**Exercise: formation energy and mean nearest-neighbour distance for crystals of space group Pn-3m**

The formation energy and mean nearest-neighbour distance of 8 crystals of space group Pn-3m were calculated with PBEsol. The program was the unnamed code. The results are in the table. Unlike the other values, the mean atomic mass follows directly from the formula.

\begin{tabular}{lrrr}
\hline
crystal & mean atomic mass (u) & formation energy (eV/atom) & mean nearest-neighbour distance (Å) \\
\hline
Cu3As2 & 68.1 & 0.20 & 2.39 \\
Cu2O & 47.7 & -0.38 & 1.83 \\
Cd3As2 & 97.4 & 0.11 & 2.74 \\
Cu2S & 53.1 & -0.02 & 2.11 \\
Pt2SiGe3 & 106.0 & -0.37 & 2.57 \\
Zn3As2 & 69.2 & 0.07 & 2.53 \\
Zn3P2 & 51.6 & 0.01 & 2.43 \\
In2S & 87.2 & 0.47 & 2.72 \\
\hline
\end{tabular}

The mean atomic mass and the mean nearest-neighbour distance mostly rise together. A crystal with a higher mean atomic mass usually has a larger mean nearest-neighbour distance. Compare Cu3As2 and Zn3P2. The mean atomic mass is higher for Cu3As2, 68.1 u against 51.6 u. Still, the mean nearest-neighbour distance of Cu3As2 is smaller, 2.39 Å against 2.43 Å. The mean nearest-neighbour distance ranges from 1.83 Å for Cu2O to 2.74 Å for Cd3As2.